# Films with (010) faces compared by work function, mean nearest-neighbour distance and surface energy

For 7 films with (010) faces, the work function, mean nearest-neighbour distance and surface energy were calculated with r2SCAN in the unnamed plane-wave code, and the results are collected below.

| crystal | crystal structure | film | work function (eV) | mean nearest-neighbour distance (Å) | surface energy (J/m²) |
|---|---|---|---|---|---|
| Y2ScGaN4(010) | Cm | 4.9 Å | 3.76 | 2.09 | 2.47 |
| WMoSi3Ge(010) | Amm2 | 9.2 Å | 4.26 | 2.53 | 2.21 |
| TiPtSi(010) | Pnma | 7.6 Å | 4.71 | 2.45 | 2.41 |
| TaNb2CN2(010) | Imm2 | 6.6 Å | 2.99 | 2.13 | 1.71 |
| TaWMo2(010) | Cmm2 | 11.4 Å | 4.68 | 2.71 | 3.04 |
| YWO4(010) | Cmmm | 10.3 Å | 3.70 | 1.99 | 0.73 |
| Sc6As2S(010) | C2/m | 5.6 Å | 3.42 | 2.62 | 1.45 |

The work function and the surface energy largely go together: a larger work function usually comes with a higher surface energy. Not every pair fits, however. Compared with TaNb2CN2(010), YWO4(010) has the larger work function, 3.70 eV against 2.99 eV, and still its surface energy of 0.73 J/m² is lower than the 1.71 J/m² of TaNb2CN2(010).

Although the work function of Y2ScGaN4(010) (3.76 eV) is close to that of YWO4(010) (3.70 eV), their surface energies differ clearly: 2.47 J/m² against 0.73 J/m². Of the crystals in the table, TiPtSi(010) has the largest work function, at 4.71 eV, while TaNb2CN2(010) has the smallest, at 2.99 eV.